The table below lists the band gaps of 8 crystals of space group Cm that contain selenium, calculated with PBEsol+D3(BJ) in GPAW 26.7.0. These values refer to structures relaxed beforehand with r2SCAN. Note that the mean atomic mass column comes from the chemical formula, not from the calculations.

| crystal | band gap (eV) | mean atomic mass (u) |
|---|---|---|
| KPH2SeO3 | 3.90 | 25 |
| Mg3SeS2 | 2.88 | 36 |
| Zn2CdTe2Se | 0.62 | 96 |
| Cu2HgSiTeSeS2 | 0.31 | 78 |
| Cd2Cu4Si2Te3Se5 | 0.00 | 82 |
| HgCdSe2 | 0.00 | 118 |
| Cu2HgSnTeSeS2 | 0.00 | 90 |
| Hg3SeS2 | 0.00 | 124 |

- Averaged over the 4 crystals that contain mercury, the band gap is 0.08 eV. For the rest of the table the mean is 1.85 eV.
- There is a general tendency for the band gap to be smaller in crystals whose mean atomic mass is higher, with some departures.
- An exception is Zn2CdTe2Se: its mean atomic mass (96 u) is higher than that of Cd2Cu4Si2Te3Se5 (82 u), yet its band gap (0.62 eV) is larger than that of Cd2Cu4Si2Te3Se5 (0.00 eV).